Elastic constant C12 and Young's modulus of crystals that contain phosphorus

Here we list 9 crystals that contain phosphorus together with their elastic constant C12 and Young's modulus. The values are results of rVV10 calculations that we run in the unnamed code.

| crystal | structure | C12 (GPa) | Young's modulus (GPa) |
|---|---|---|---|
| BP | R3m | 102.2 | 108.15 |
| B6PN5 | R32 | 181.5 | 175.77 |
| AlBP2 | P-4m2 | 28.0 | 185.71 |
| InBPN | P-6m2 | 161.3 | 65.01 |
| PTeI | P3m1 | 20.3 | 43.79 |
| Al2PN | P-6m2 | 169.7 | 47.83 |
| GaAsP2Se6 | R3 | 34.3 | 18.81 |
| YInP2 | P4/mmm | 56.3 | 97.00 |
| BP | P6_3/mmc | 103.2 | 113.66 |

We find no clear link between Young's modulus and elastic constant C12 in these data. On average, the Young's modulus comes to 129.66 GPa for the 5 crystals that contain boron and to 51.86 GPa for the rest.